Calculations with VASP 6.6.1 at the PBEsol level supply the elastic constant C33, density of states near the Fermi level, elastic constant C13 and Young's modulus of the 12 crystals of space group R-3m assembled in the table.

| crystal | C33 (GPa) | DOS within 0.2 eV of the Fermi level (states/eV per atom) | C13 (GPa) | Young's modulus (GPa) |
|---|---|---|---|---|
| CrB3 | 277.7 | 0.20 | 194.7 | 434.9 |
| ZrVN2 | 468.5 | 0.49 | 208.6 | 416.1 |
| NaRhO2 | 163.1 | 0.23 | 74.9 | 179.1 |
| GaAgO2 | 438.5 | 0.10 | 84.0 | 132.9 |
| ZrMoSi2 | 169.1 | 0.63 | 136.2 | 118.4 |
| NiRuSi4 | 256.6 | 0.35 | 137.5 | 112.9 |
| Sc2GeS | 148.0 | 0.34 | 68.4 | 109.4 |
| InAuO2 | 339.9 | 0.17 | 114.6 | 94.5 |
| Li3Ga2 | 94.0 | 0.19 | 7.0 | 84.6 |
| V2O3 | 40.1 | 0.42 | 52.9 | 67.0 |
| GaAlSb2 | 76.1 | 0.54 | 61.1 | 49.3 |
| Ca2N | 56.4 | 0.30 | 6.3 | 41.3 |

Ca2N has the lowest Young's modulus in the table, 41.3 GPa, whereas that of CrB3, 434.9 GPa, is the highest. In most of these crystals a higher Young's modulus is matched by a higher elastic constant C13, although this holds as a tendency rather than a rule. One pair that goes against it is NaRhO2 and NiRuSi4. Although NaRhO2 has the higher Young's modulus, 179.1 GPa compared with 112.9 GPa, its elastic constant C13 of 74.9 GPa is lower than the 137.5 GPa of NiRuSi4.